**Selenium vacancies in crystals that contain selenium: gap between filled and empty levels, outward shift of the neighbours and maximum shift of a host atom**

Each row holds one of 11 selenium vacancies in crystals that contain selenium. The columns give the gap between filled and empty levels, outward shift of the neighbours and maximum shift of a host atom, calculated with r2SCAN in VASP.

| crystal | crystal structure | defect | gap between filled and empty levels (eV) | mean outward shift of neighbours (Å) | max. shift of a host atom (Å) |
|---|---|---|---|---|---|
| MgIn4CdSe8 | F-43m | Se vacancy (next to 1 Cd and 3 In), cell of 27 atoms | 0.0 | 0.7 | 1.86 |
| ZrHf2Se6 | – | Se vacancy (next to 3 Hf), sheet, cell of 26 atoms | 0.0 | 0.3 | 0.34 |
| Sn4Se3S5 | R3m | Se vacancy, cell of 23 atoms | 0.2 | 0.1 | 0.61 |
| Pt2SnSe3S3 | – | Se vacancy (site 3 of 3), sheet, cell of 26 atoms | 0.4 | 0.1 | 0.21 |
| WSeS | – | Se vacancy, sheet, cell of 35 atoms | 1.3 | 0.0 | 0.15 |
| Pb4Se3S | P4/mmm | Se vacancy (site 1 of 2), cell of 31 atoms | 0.0 | -0.1 | 0.40 |
| Zn2HgSeS2 | P3m1 | Se vacancy (next to 1 Hg and 3 Zn), cell of 35 atoms | 0.5 | -0.2 | 1.64 |
| Zn5HgSe6 | Pm | Se vacancy (site 2 of 6), cell of 23 atoms | 1.2 | -0.2 | 0.80 |
| Cd4Te2SeS | R3m | Se vacancy, cell of 31 atoms | 0.7 | -0.2 | 0.95 |
| ZnCd5Te3Se3 | Cm | Se vacancy (site 2 of 3), cell of 35 atoms | 1.2 | -0.2 | 0.81 |
| K2Se3 | Cmc2_1 | Se vacancy (7-fold site), cell of 29 atoms | 0.9 | -0.3 | 0.38 |

The largest maximum shift of a host atom in the table belongs to the Se vacancy in MgIn4CdSe8, at 1.86 Å. The smallest belongs to the Se vacancy in WSeS, at 0.15 Å. The outward shift of the neighbours and the maximum shift of a host atom show no clear relation in this table. The mean maximum shift of a host atom is 1.21 Å for the 3 crystals that contain cadmium. It is 0.57 Å for the remaining crystals.